Formation energies for crystals of space group C2/m

For 8 crystals of space group C2/m we calculated the formation energies with PBEsol in VASP. The values are set out in the following table. Mean atomic mass is included for reference. It is set by the formula and is not a calculated quantity.

```
crystal	formation energy (eV/atom)	mean atomic mass (u)
YSc2AlInN5	-1.36	39
Zr3CN2	-1.66	52
YSc3In2P6	-0.94	53
MgZn3W4N8	-0.59	67
VW3Si8	-0.48	69
TaNbGa6	-0.30	87
Bi4BrNO4	-0.81	99
In3Au	-0.08	135
```

The formation energy ranges from -1.66 eV/atom for Zr3CN2 to -0.08 eV/atom for In3Au. There is a general tendency for the mean atomic mass to be higher where the formation energy is higher. This does not hold for every pair. VW3Si8 has the higher formation energy (-0.48 eV/atom against -0.81 eV/atom for Bi4BrNO4), yet its mean atomic mass is lower: 69 u against 99 u. Averaged over the 4 crystals that contain nitrogen, the formation energy is -1.10 eV/atom. For the others the mean is -0.45 eV/atom.